This table gives calculated values of the ionisation energy and electron affinity for 6 films with (001) faces that contain fluorine. All values come from LDA calculations run in Quantum ESPRESSO.

\begin{tabular}{lrrrr}
\hline
crystal & crystal structure & film & ionisation energy (eV) & electron affinity (eV) \\
\hline
RbF(001) & rock salt & 10.9 Å & 6.071 & 0.951 \\
RbKF2(001) & – & 11 Å, K at the surface & 6.484 & 1.093 \\
RbAgF2(001) & – & 11 Å, Ag at the surface & 6.782 & 5.129 \\
CuAgF4(001) & P2\_1/c & 5.3 Å & 6.858 & 6.820 \\
NaF(001) & rock salt & 11.3 Å & 7.182 & 1.181 \\
LiF(001) & rock salt & 5.9 Å & 8.018 & 0.869 \\
\hline
\end{tabular}

Of all crystals in the table, LiF(001) has the highest ionisation energy (8.018 eV), and RbF(001) has the lowest ionisation energy (6.071 eV). The electron affinity and the ionisation energy vary here without any evident relation to each other. The 3 crystals that contain rubidium have a mean ionisation energy of 6.446 eV, the others one of 7.353 eV.